## Crystals of space group R-3m: densities

For 8 crystals of space group R-3m, we calculated the densities with PBE as implemented in the unnamed code. The calculations do not provide the mean atomic mass. It is obtained from the formula of each crystal.

| crystal | mean atomic mass (u) | density (g/cm³) |
|---|---|---|
| AgW2 | 158.5 | 14.77 |
| Re2B3 | 81.0 | 14.16 |
| InTe4 | 125.0 | 6.50 |
| Ge4Sn | 81.8 | 6.29 |
| Ga | 69.7 | 5.99 |
| RbBr2 | 81.8 | 3.07 |
| Na2C3 | 16.4 | 1.78 |
| K | 39.1 | 0.91 |

Across the table, the density spans from 0.91 g/cm³ for K up to 14.77 g/cm³ for AgW2. On the whole, the mean atomic mass and the density rise together, with a higher mean atomic mass mostly matching a higher density.

Ge4Sn and Re2B3 run against this tendency. Ge4Sn has the higher mean atomic mass of the two (81.8 u against 81.0 u), yet its density is lower (6.29 g/cm³ against 14.16 g/cm³). The comparison of Ge4Sn and Re2B3 shows that atomic mass alone does not set the density. Ge4Sn has the heavier atoms but also the larger volume per atom, at 21.6 Å³ against 9.5 Å³. Since density is mean atomic mass over volume per atom, the difference in volume decides the outcome. A similar mean atomic mass does not guarantee a similar density. Re2B3 and RbBr2 have a mean atomic mass of 81.0 u and 81.8 u but a density of 14.16 g/cm³ and 3.07 g/cm³.